Using the unnamed code, the substitution energy, density of states near the Fermi level, change in volume per atom and distance to the site's neighbours of 13 point defects in crystals that contain platinum were calculated with PBEsol. The results are set out in the table below.

```
crystal     crystal structure                      defect  substitution energy (eV)  DOS within 0.4 eV of the Fermi level (states/eV per atom)  change in volume (%)  mean distance to neighbours (Å)
Pt2Si                  I4/mmm  Mn-doped, cell of 24 atoms                      0.88                                                      0.313                  -1.7                             2.63
Al6NiPt3                 P3m1  Cu-doped, cell of 30 atoms                      1.85                                                      0.215                  -0.6                             2.66
Ni3Pt              Cu3Au type  Ir-doped, cell of 32 atoms                      0.42                                                      1.547                  -0.3                             2.53
AlCuPt2                P4/mmm  Si-doped, cell of 32 atoms                      0.97                                                      0.210                  -0.2                             2.67
BaPtSi3                  I4mm  Rb-doped, cell of 25 atoms                      2.32                                                      0.323                  -0.2                             3.34
AlPt3              Cu3Au type  Si-doped, cell of 32 atoms                      1.09                                                      0.550                  -0.2                             2.73
Co2PdPtSi4                 Pm  Ni-doped, cell of 32 atoms                      0.18                                                      0.274                   0.2                             2.51
MnNi9Pt2                 Cmmm  Ag-doped, cell of 24 atoms                      1.04                                                      1.329                   0.5                             2.57
Ti2VPt                Heusler  Ag-doped, cell of 32 atoms                      2.86                                                      1.022                   0.7                             2.72
PdPt3Si3Ge                 Pm  As-doped, cell of 32 atoms                      1.02                                                      0.274                   1.0                             2.70
LaGa2PtIr                Cmme  Sn-doped, cell of 30 atoms                      0.56                                                      0.545                   1.4                             2.61
FeCoNiPt                 Pmmm  Ag-doped, cell of 32 atoms                      0.88                                                      0.807                   1.7                             2.65
Zn3Al2Pt3                  Pm  Sn-doped, cell of 32 atoms                      1.69                                                      0.295                   2.0                             2.83
```

There is a tendency for distance to the site's neighbours and substitution energy to go together: a larger distance to the site's neighbours generally comes with a higher substitution energy. The tendency has exceptions. One is Ag-doped FeCoNiPt, which has a larger distance to the site's neighbours than Ag-doped MnNi9Pt2 (2.65 Å against 2.57 Å) but a substitution energy of 0.88 eV, lower than the 1.04 eV of Ag-doped MnNi9Pt2.